Below are 8 crystals of three elements with their formation energy and maximum zone-centre phonon frequency without LO shift. All values were calculated with r2SCAN+rVV10 in the unnamed plane-wave code.

```
crystal,structure,formation energy (eV/atom),"max. phonon at Γ, no LO shift (cm⁻¹)"
Sc2GeS4,R3m,-1.650,375.4
K5AgTe3,P-62m,-0.916,149.3
NbPt3S8,P-3m1,-0.600,348.7
Y2Al8Co,P4/mmm,-0.458,401.2
K5AgS3,P-62m,-1.007,259.6
K5AgSe3,P-62m,-0.992,175.1
Cd2AsBr,P3m1,-0.453,215.2
ZrPtSe4,P2/m,-0.909,242.5
```

The formation energy and the maximum zone-centre phonon frequency without LO shift seem to vary quite independently of each other in these crystals. The formation energy hardly differs between Y2Al8Co (−0.458 eV/atom) and Cd2AsBr (−0.453 eV/atom), whereas the maximum zone-centre phonon frequency without LO shift does: 401.2 cm⁻¹ for Y2Al8Co, 215.2 cm⁻¹ for Cd2AsBr.